## Table of ionisation energy, electron affinity and band gap: films that contain sodium

For 8 films that contain sodium we have calculated the ionisation energy, electron affinity and band gap with PBE0@PBE, and the runs were done in GPAW. The results are tabulated below. These runs used structures relaxed previously with r2SCAN.

| crystal | crystal structure | film | ionisation energy (eV) | electron affinity (eV) | band gap (eV) |
|---|---|---|---|---|---|
| NaSnP(11-20) | P6_3mc | 7.9 Å | 4.343 | 2.1 | 2.21 |
| NaInSe2(11-20) | R-3m | 7.9 Å | 6.374 | 3.1 | 3.31 |
| Na2PtH6(111) | Fm-3m | 12.5 Å | 6.955 | 1.5 | 5.48 |
| NaNbO3(11-20) | R3c | 5.5 Å | 7.333 | 1.4 | 5.90 |
| Na3BrCl2(110) | I4/mmm | 5.7 Å | 8.005 | 1.3 | 6.74 |
| NaNO2(010) | Imm2 | 5.4 Å | 8.059 | 2.8 | 5.28 |
| NaCl(001) | rock salt | 8.4 Å | 8.124 | 1.0 | 7.12 |
| NaIO4(001) | I4_1/a | 5.9 Å | 9.921 | 4.5 | 5.40 |

Electron affinity and band gap broadly run against each other here: a larger electron affinity usually comes with a smaller band gap. Compare NaIO4(001) and NaSnP(11-20). Although NaIO4(001) has the larger electron affinity (4.5 eV, with 2.1 eV for NaSnP(11-20)), its band gap is larger, at 5.40 eV against 2.21 eV. Taking only the 3 crystals that contain oxygen gives a mean electron affinity of 2.9 eV. The rest of the table gives 1.8 eV.